### Survey of minimum direct gaps in crystals of space group I-42m that contain sulfur

Using FLEUR with LDA (VWN), we computed the minimum direct gaps for a set of 6 crystals of space group I-42m that contain sulfur, listed in the table that follows. All calculations start from structures relaxed earlier with r2SCAN. Unlike the other columns, the mean atomic mass is taken straight from the formula.

```
crystal    mean atomic mass (u)  minimum direct gap (eV)
Li2GaInS4                    41                     1.84
Zn2AlCuS4                    44                     1.57
Zn2GaCuS4                    49                     1.16
ZnCu2GeS4                    49                     0.37
GaInAg2S4                    66                     0.25
GaInCu2S4                    55                     0.15
```

Sorting the table by minimum direct gap shows that the mean atomic mass mostly goes the other way, so a larger minimum direct gap tends to go with a lower mean atomic mass. Not every crystal fits, though. GaInAg2S4 has a minimum direct gap of 0.25 eV against 0.15 eV for GaInCu2S4, but its mean atomic mass, at 66 u, is higher than the 55 u of GaInCu2S4. At the top of the range, the minimum direct gap of Li2GaInS4 is largest, at 1.84 eV. At the bottom sits GaInCu2S4, with 0.15 eV.